**Calculated lattice parameter c, elastic constant C11 and elastic constant C33 for crystals of space group P-6 that contain nitrogen**

This table covers 6 crystals of space group P-6 that contain nitrogen and gives lattice parameter c, elastic constant C11 and elastic constant C33 for each. The values come from PET-OMAD-S+D3(BJ) calculations run in UPET.

```
crystal	c (Å)	C11 (GPa)	C33 (GPa)
Ge3Sn3N8	3.222	160.6	277.9
Hf3Si3N8	3.128	172.9	350.5
Zr3Ge3N8	3.247	53.6	244.5
Ti3Si3N8	3.022	226.5	356.1
Zr3Si3N8	3.131	78.8	286.4
Hf3Ge3N8	3.233	162.1	287.2
```

At the top for elastic constant C33 stands Ti3Si3N8, with 356.1 GPa. At the bottom stands Zr3Ge3N8, with 244.5 GPa. Sort the rows by elastic constant C11, and the elastic constant C33 mostly rises along with it. One exception is Ge3Sn3N8. Its elastic constant C11 is higher than that of Zr3Si3N8, 160.6 GPa against 78.8 GPa. Yet its elastic constant C33 is lower, 277.9 GPa against 286.4 GPa. For Ti3Si3N8 356.1 GPa, Zr3Si3N8 286.4 GPa, Hf3Si3N8 350.5 GPa, the elastic constant C33 shows no steady trend down the group. The crystals that contain germanium, 3 of them, have a mean elastic constant C33 of 269.9 GPa. For those that do not, it is 331.0 GPa.